# Table of net spin moments per atom for crystals that contain oxygen

Below are the net spin moments per atom of 10 crystals that contain oxygen. They were calculated with rSCAN. The program was VASP 6.6.1. The structures used here were not relaxed with the same method. Their relaxation had been done with PBEsol. Unlike the other columns, the mean atomic mass does not come from the calculations. It is read off the formula.

| crystal | structure | mean atomic mass (u) | net moment per atom (μB) |
|---|---|---|---|
| LaFeBiO | P4/nmm | 104.93 | 0.733 |
| BaRuO3 | cubic perovskite | 57.28 | 0.461 |
| BaSrTiMnO6 | Pmmm | 42.37 | 0.300 |
| Ti2TaVO8 | Pmm2 | 37.97 | 0.162 |
| NiO | R-3m | 37.35 | 0.000 |
| Fe2CoNi3O8 | R-3m | 33.91 | 1.071 |
| TiVO4 | I-4m2 | 27.13 | 0.167 |
| NaVO2 | R-3m | 26.48 | 0.500 |
| NaLiMn2O4 | Pmm2 | 25.48 | 1.000 |
| LiFePO4 | Pnma | 22.54 | 0.571 |

The largest net spin moment per atom belongs to Fe2CoNi3O8. The smallest net spin moment per atom belongs to NiO. No clear link between the mean atomic mass and the net spin moment per atom appears in this table. Consider the 3 crystals that contain iron. Their net spin moment per atom has a mean of 0.792 μB. The other crystals have a mean net spin moment per atom of 0.370 μB.